## Crystals that contain gallium: Poisson's ratio and volume per atom

The table lists Poisson's ratio and volume per atom for 15 crystals that contain gallium. All values were calculated with PBEsol in the unnamed plane-wave code.

| crystal | Poisson's ratio | volume per atom (Å³) |
|---|---|---|
| Sc2GaC2 (I4/mmm) | 0.22 | 13.40 |
| Ga5AsP4 (I-4) | 0.24 | 20.58 |
| AlGa5As3P3 (Cm) | 0.25 | 21.39 |
| Al2Ga4As3P3 (P1) | 0.25 | 21.44 |
| AlGa2As2P (P3m1) | 0.25 | 21.86 |
| Al3Ga2InSb6 (Pm) | 0.27 | 29.80 |
| Al2GaInSb4 (P-4m2) | 0.27 | 30.28 |
| GaInAs2 (P-4m2) | 0.27 | 25.35 |
| GaIn3As3P (Amm2) | 0.29 | 26.08 |
| GaCuTe2 (I4_1/amd) | 0.30 | 21.87 |
| ZnGaCuS3 (Cm) | 0.31 | 18.62 |
| GaIrO4 (I4_1md) | 0.32 | 10.27 |
| GaCuTe2 (R3m) | 0.34 | 26.91 |
| GaInAg2Te4 (I-4) | 0.34 | 31.39 |
| TiGaAgRu (I-4m2) | 0.41 | 14.75 |

There is no clear pattern between the Poisson's ratio and the volume per atom in this data. For volume per atom, GaInAg2Te4 leads with 31.39 Å³. GaIrO4 comes last with 10.27 Å³. Split the table by whether the crystals contain indium. The 5 that do average 28.58 Å³ in volume per atom. The rest average 19.11 Å³.